# Calculated distance to the site's neighbours and change in volume per atom for point defects in crystals that contain cadmium

The distance to the site's neighbours and change in volume per atom shown for the following 16 point defects in crystals that contain cadmium were obtained by calculation, with MACE-MPA-0+D3(BJ) as the method and MACE as the code.

```
crystal	crystal structure	defect	mean distance to neighbours (Å)	change in volume (%)
Cd2GeSn2O8	C2/m	V-doped, cell of 26 atoms	1.984	-2.14
CaCdO2	P4/mmm	Al-doped, +3.6% biaxial strain in the (001) plane, cell of 32 atoms	2.051	-1.26
MgCd3O4	P-43m	16.7% Y	2.165	2.01
Mg2ZnCdO4	Cmmm	12.5% F, −2% biaxial strain in the (110) plane	2.284	3.14
Zn3CdS4	P3m1	Ga-doped, cell of 32 atoms	2.298	-1.86
Zn2CdSe3	P3m1	25% Al	2.490	1.41
Zn3Cd2O5	Cm	Cl-doped, cell of 30 atoms	2.528	3.40
CdCuAgSiTe4	I-4	Ga-doped, cell of 40 atoms	2.729	-0.95
Cd8Te5Se3	Pm	6.25% In	2.743	0.26
Cd3SeS2	P3m1	25% Cl	2.756	0.39
MgCdSe2	I-42d	Bi-doped, cell of 32 atoms	2.780	1.96
CdI2	P3m1	16.7% Se	2.790	-4.03
CdHg2Te3	C2	8.33% Bi	2.802	-0.12
Cd4Hg2SeS5	P3m1	Bi-doped, cell of 36 atoms	2.807	1.00
Zn2Cd5HgSe8	P3m1	20% Sb	2.929	-0.24
MgCdTe2	P3m1	Sb-doped, cell of 36 atoms	3.030	1.18
```

No clear trend links the distance to the site's neighbours to the change in volume per atom in the data shown. For CdI2 with 16.7% Se and Bi-doped Cd4Hg2SeS5, the distance to the site's neighbours is almost the same (2.790 Å against 2.807 Å), whereas the change in volume per atom differs clearly (-4.03 % against 1.00 %).